This table gives calculated values of the density of states near the Fermi level and change in volume per atom for 10 point defects in crystals that contain cobalt. The calculations were carried out with LDA in VASP.

<table>
<tr><th>crystal</th><th>crystal structure</th><th>defect</th><th>DOS within 0.4 eV of the Fermi level (states/eV per atom)</th><th>change in volume (%)</th></tr>
<tr><td>TiCo2</td><td>cubic Laves</td><td>12.5% Sc</td><td>1.31</td><td>1.1</td></tr>
<tr><td>Co2Pd</td><td>CdI2 type</td><td>Ga-doped, cell of 27 atoms</td><td>1.08</td><td>0.7</td></tr>
<tr><td>Co2C</td><td>Pnnm</td><td>25% P</td><td>0.90</td><td>5.4</td></tr>
<tr><td>TaCo6W</td><td>P-6m2</td><td>5.56% Ni, +0.75% biaxial strain in the (0001) plane</td><td>0.89</td><td>0.1</td></tr>
<tr><td>Ti3Co3Si2Ge</td><td>P-62m</td><td>16.7% As</td><td>0.75</td><td>0.4</td></tr>
<tr><td>MnCo2Si</td><td>Heusler</td><td>25% Fe</td><td>0.62</td><td>-0.7</td></tr>
<tr><td>Al8Co3Ni4Rh</td><td>P4/mmm</td><td>12.5% Cd</td><td>0.51</td><td>3.0</td></tr>
<tr><td>Al8Co3Ir5</td><td>Amm2</td><td>20% Pd</td><td>0.37</td><td>0.5</td></tr>
<tr><td>CoNi3Si8</td><td>Pmmm</td><td>Zn-doped, cell of 24 atoms</td><td>0.29</td><td>3.7</td></tr>
<tr><td>CoNiSi4</td><td>R-3m</td><td>In-doped, cell of 24 atoms</td><td>0.23</td><td>3.3</td></tr>
</table>

The highest density of states near the Fermi level in the table belongs to TiCo2 with 12.5% Sc (1.31 states/eV per atom), while In-doped CoNiSi4 has the lowest (0.23 states/eV per atom). For the crystals listed, the density of states near the Fermi level and the change in volume per atom appear to vary independently of each other. The crystals Co2C with 25% P and TaCo6W with 5.56% Ni have nearly the same density of states near the Fermi level (0.90 states/eV per atom and 0.89 states/eV per atom), but clearly different values of change in volume per atom (5.4 % and 0.1 %).